# Data on surface energy and mean nearest-neighbour distance for films with (100) faces

The table below holds the surface energy and mean nearest-neighbour distance of 9 films with (100) faces, obtained from PBE calculations performed in VASP.

```
crystal	crystal structure	film	surface energy (J/m²)	mean nearest-neighbour distance (Å)
W2MoSi6(100)	Fmmm	9.1 Å	2.23	2.54
CoNiSi(100)	Pmn2_1	7.4 Å	2.25	2.30
ScAuGe(100)	P4/nmm	4.8 Å	0.65	2.70
GaCo2As(100)	P2_1	9.3 Å	1.57	2.32
TiO2(100)	C2/m	5.9 Å	0.37	1.85
AlGa4SbAs4(100)	Imm2	6.2 Å	0.59	2.51
Na2TeO3(100)	Pma2	15.9 Å	0.33	2.06
TiBrCl(100)	P4/nmm	9.2 Å	0.09	2.62
TiTaSi2(100)	Cmmm	8.9 Å	1.97	2.58
```

Among these crystals, the mean nearest-neighbour distance of ScAuGe(100) is largest, at 2.70 Å. That of TiO2(100) is smallest, at 1.85 Å. The mean nearest-neighbour distance varies without a discernible dependence on the surface energy.